### Survey of crystals of four elements with respect to net spin moment per atom and density of states near the Fermi level

The table below lists the net spin moment per atom and density of states near the Fermi level of 11 crystals of four elements, calculated with RPBE in VASP. Prior to these calculations, all structures were relaxed with PBE. Unlike the other columns, the mean atomic mass is derived from the formula alone and was not calculated.

| crystal | net moment per atom (μB) | mean atomic mass (u) | DOS within 0.2 eV of the Fermi level (states/eV per atom) |
|---|---|---|---|
| SrCaCo2O4 (I4/mmm) | 0.5 | 38.70 | 0.7 |
| Sr2ZrRuO6 (C2/m) | 0.2 | 46.35 | 0.3 |
| Mn3Ga2Fe3C2 (P-4m2) | 0.9 | 49.58 | 0.8 |
| FeCu2SnS4 (I-42m) | 0.5 | 53.74 | 0.3 |
| MnFeCo2Ni4 (P-4m2) | 1.5 | 57.93 | 0.9 |
| MnFeNi4Pd2 (P-4m2) | 1.2 | 69.80 | 0.7 |
| HfCoNiSi2 (I-4m2) | 0.2 | 70.46 | 0.6 |
| MnFe5Ge2Sn2 (Cm) | 1.1 | 71.68 | 0.5 |
| Cs2MnAuCl6 (P-3m1) | 0.4 | 73.04 | 0.5 |
| HfFe5Ge2Sn2 (Cm) | 0.8 | 84.04 | 0.7 |
| CrCd2FePt2 (R3m) | 1.2 | 120.47 | 0.7 |

Averaged over the 7 crystals that contain iron, the net spin moment per atom is 1.0 μB. For the others, the average is 0.3 μB. As a rule, the crystals whose density of states near the Fermi level is higher are also those whose net spin moment per atom is larger. The tendency is not without exceptions. One departure from the trend concerns SrCaCo2O4 and MnFe5Ge2Sn2. With a density of states near the Fermi level of 0.7 states/eV per atom, SrCaCo2O4 lies above MnFe5Ge2Sn2 at 0.5 states/eV per atom, but its net spin moment per atom, 0.5 μB, is smaller than that of MnFe5Ge2Sn2, 1.1 μB.